Crystals that contain tungsten: formation energy and elastic constant C12

For 11 crystals that contain tungsten I give here the formation energy and elastic constant C12. The values come from my own calculations with PET-MAD-S 1.6, run in UPET.

```
crystal    structure  formation energy (eV/atom)  C12 (GPa)
TiWN          P4/nmm                     -0.3785     238.75
TaWMoN3         P3m1                     -0.6331     184.15
TiWCN            R3m                     -0.7699     155.86
HfWMoC2          R3m                     -0.2889     142.72
TiWC            P3m1                     -0.5757     134.49
WMoSiB          P3m1                     -0.1408     134.20
NbW3          P4/mmm                     -0.0344     133.99
TiW2Si5Ge       I4mm                     -0.2933     127.80
W2SiB          P-6m2                     -0.1041     127.36
NbWMo2       Heusler                     -0.0855     113.47
TaWGe           P3m1                      0.2513     105.37
```

No crystal here exceeds the elastic constant C12 of TiWN, which is 238.75 GPa, and none falls below that of TaWGe, which is 105.37 GPa. A higher elastic constant C12 mostly goes with a lower formation energy in this table. TiWN has a higher elastic constant C12 than TiWCN (238.75 GPa against 155.86 GPa), yet its formation energy is higher: -0.3785 eV/atom against -0.7699 eV/atom. TiWC and NbW3 have nearly the same elastic constant C12, 134.49 GPa and 133.99 GPa, but clearly different formation energies: -0.5757 eV/atom and -0.0344 eV/atom. Taking only the 3 crystals that contain nitrogen, I get a mean elastic constant C12 of 192.92 GPa. For the rest the mean is 127.42 GPa.